Values of distance to the site's neighbours, change in volume per atom and substitution energy for point defects in crystals that contain oxygen

The table lists the distance to the site's neighbours, change in volume per atom and substitution energy of 12 point defects in crystals that contain oxygen, calculated with PBEsol in Quantum ESPRESSO.

| crystal | crystal structure | defect | mean distance to neighbours (Å) | change in volume (%) | substitution energy (eV) |
|---|---|---|---|---|---|
| ZrHfSi2O8 | I-4m2 | Ga-doped, cell of 36 atoms | 1.80 | 1.92 | 6.1 |
| MgAlInO4 | R3m | Sn-doped, cell of 28 atoms | 2.06 | 4.83 | 5.2 |
| YTaO4 | P2_1 | N-doped, cell of 24 atoms | 2.34 | 1.12 | 5.1 |
| SiSn3O8 | Cmmm | N-doped, cell of 24 atoms | 2.02 | 0.94 | 4.3 |
| Al6O | R-3m | N-doped, cell of 28 atoms | 1.79 | 0.49 | 3.3 |
| AlGaIn2O6 | P-6m2 | Pb-doped, cell of 30 atoms | 2.32 | 2.10 | 2.6 |
| Cu2O | Pn-3m | Ru-doped, cell of 24 atoms | 1.96 | 0.47 | 2.2 |
| ZrO2 | I4_1/amd | Ti-doped, cell of 30 atoms | 1.98 | −2.08 | 1.3 |
| NaTlO2 | R-3m | Cd-doped, cell of 28 atoms | 2.30 | −0.72 | 0.7 |
| Na2TaO3 | C2/m | Ca-doped, cell of 36 atoms | 2.36 | 0.15 | −0.4 |
| LiCd5O3F5 | R3m | In-doped, cell of 28 atoms | 2.07 | −0.77 | −1.0 |
| ScInCu2O4 | P2/m | Si-doped, cell of 32 atoms | 1.82 | −3.94 | −1.4 |

The table shows a broad positive relation between change in volume per atom and substitution energy: a larger change in volume per atom usually accompanies a higher substitution energy. The trend does not hold for Pb-doped AlGaIn2O6 relative to N-doped YTaO4: change in volume per atom 2.10 % against 1.12 %, substitution energy 2.6 eV against 5.1 eV. The crystal with the larger change in volume per atom thus has the lower substitution energy. The defect energies given are for neutral defects, with atoms exchanged with the pure elements.